Take 10 crystals of space group R3m that contain oxygen. Their band gaps were worked out with PBE in SIESTA, and that is what the table shows. Before any of this, the structures had been relaxed with a different method, PBEsol. Keep in mind that the mean atomic mass is fixed by the formula and isn't calculated.

| crystal | band gap (eV) | mean atomic mass (u) |
|---|---|---|
| ScZnAlO4 | 3.442 | 28.76 |
| Li2Ta3MnO8 | 0.000 | 52.83 |
| CoPtSeO | 0.000 | 87.25 |
| GaInCd3O6 | 0.000 | 56.16 |
| TiBiO3 | 0.000 | 60.97 |
| ZrHf2NbO8 | 0.000 | 55.76 |
| ScZnInO4 | 1.971 | 41.31 |
| CaZr2PbO6 | 3.645 | 52.57 |
| ScZnGaO4 | 2.554 | 34.87 |
| ZrHf2TiO8 | 1.986 | 52.01 |

Looking across the table, a larger band gap tends to come with a lower mean atomic mass. Compare CaZr2PbO6 with ScZnInO4. The band gap is larger for CaZr2PbO6 (3.645 eV against 1.971 eV), but the mean atomic mass of CaZr2PbO6 is higher (52.57 u against 41.31 u). Take ScZnAlO4 3.442 eV, ScZnGaO4 2.554 eV, ScZnInO4 1.971 eV: only one element changes, down its group, and the band gap drops steadily along the way.